Computed ionisation energy and minimum direct gap for sheets that contain molybdenum

Below are 12 sheets that contain molybdenum with their ionisation energy and minimum direct gap. The values come from calculations with HSE06, run in VASP 6.6.1. The structures were relaxed with PBE+D3(BJ) before these calculations.

| crystal | form | ionisation energy (eV) | minimum direct gap (eV) |
|---|---|---|---|
| W3MoS8 | single layer | 6.17 | 2.5 |
| WMo3S8 | single layer | 6.30 | 2.4 |
| MoS2 | parallel, S over S | 6.13 | 2.4 |
| WMoO4 | 3 layers | 6.94 | 2.3 |
| WMo2S6 | single layer | 6.24 | 2.2 |
| WMoS4 | 3 layers | 5.64 | 2.1 |
| MoSe2 | parallel, Se over Se | 5.71 | 2.1 |
| WMoSe4 | 2 layers | 5.42 | 1.9 |
| Mo2TeS3 | 2 layers | 6.27 | 1.8 |
| WMoTe2Se2 | single layer | 5.24 | 1.8 |
| WMoTe4 | single layer | 5.09 | 1.7 |
| MoTe4Br | single layer | 5.57 | 1.6 |

Most pairs of crystals follow one pattern. The one with the larger minimum direct gap also has the higher ionisation energy. Compare W3MoS8 and WMoO4. The minimum direct gap is larger for W3MoS8 (2.5 eV) than for WMoO4 (2.3 eV). The ionisation energy is lower for W3MoS8 (6.17 eV) than for WMoO4 (6.94 eV). The 4 crystals that contain tellurium have a mean minimum direct gap of 1.7 eV. The rest average 2.2 eV. W3MoS8 has the largest minimum direct gap in the table, 2.5 eV. MoTe4Br has the smallest minimum direct gap, 1.6 eV.